### Calculated ionisation energy, minimum direct gap and electron affinity for films that contain iodine

The following data cover 10 films that contain iodine. For each, the table gives the ionisation energy, minimum direct gap and electron affinity, calculated with PBEsol in Quantum ESPRESSO.

| crystal | crystal structure | film | ionisation energy (eV) | minimum direct gap (eV) | electron affinity (eV) |
|---|---|---|---|---|---|
| Sr2ICl3(010) | – | 13 Å, I at the surface | 6.669 | 3.8 | 2.9 |
| AgIO4(100) | I-42m | 7.8 Å | 6.657 | 0.3 | 6.4 |
| BaIF(100) | P4/nmm | 4.6 Å | 6.418 | 4.1 | 2.3 |
| NaI(001) | rock salt | 12.8 Å | 5.976 | 3.7 | 2.3 |
| KI(001) | – | 8 Å, K at the surface | 5.718 | 3.8 | 2.0 |
| Cs2SnI6(111) | Fm-3m | 13.3 Å | 5.625 | 0.2 | 5.4 |
| Hg2AsI(11-20) | R3m | 6.8 Å | 5.525 | 1.6 | 3.9 |
| TlI(110) | – | 15 Å, Tl at the surface | 5.394 | 1.7 | 3.9 |
| AgBiPI(11-20) | R3m | 4.1 Å | 4.557 | 0.9 | 3.8 |
| BaSrPI(11-20) | R3m | 6.9 Å | 3.080 | 0.8 | 2.3 |

As a rule, crystals with a larger minimum direct gap have a smaller electron affinity, though the tendency is not strict. Compare TlI(110) with BaSrPI(11-20): the minimum direct gap of TlI(110) is larger (1.7 eV against 0.8 eV), while its electron affinity is larger (3.9 eV against 2.3 eV). This runs against the tendency. The largest minimum direct gap in the table belongs to BaIF(100) (4.1 eV). The smallest minimum direct gap belongs to Cs2SnI6(111) (0.2 eV).